The table lists the band gaps of 19 crystals that contain sulfur, calculated with revPBE in Quantum ESPRESSO. Before these calculations, all structures had been relaxed with PBEsol. The mean atomic mass is not a calculated result. It follows from the chemical formula.

```
crystal             mean atomic mass (u)  band gap (eV)
Hg4TeS3 (P-4m2)                      128           0.00
VMoS5 (I4mm)                          44           0.00
SrLi2TaNbS7 (Cmmm)                    50           0.00
KMoSO (R3m)                           46           0.00
ZrTiS4 (I-4m2)                        45           0.00
BeHgS2 (P3m1)                         68           0.92
BaHfSO2 (P4/mmm)                      76           2.18
SiSnSe2S2 (P1)                        61           1.73
Pb3SeS2 (I4/mmm)                     127           0.35
YAlS3 (Imma)                          42           1.30
Pb2TeS (R-3m)                        144           0.58
Cr4FeCuS8 (F-43m)                     42           0.00
ZrS2 (Pbcn)                           52           0.65
Mg6TeSeS4 (P3)                        40           2.90
SnSeS (Cm)                            77           0.54
SnS2 (I-42d)                          61           1.94
MgHgS2 (P3m1)                         72           0.93
ZnS (zinc blende)                     49           2.35
Ga2TeS (R-3m)                         75           0.00
```

In this table, the band gap and the mean atomic mass show no clear relation.

Expect the revPBE band gaps to be lower than measured ones, as is usual for this method.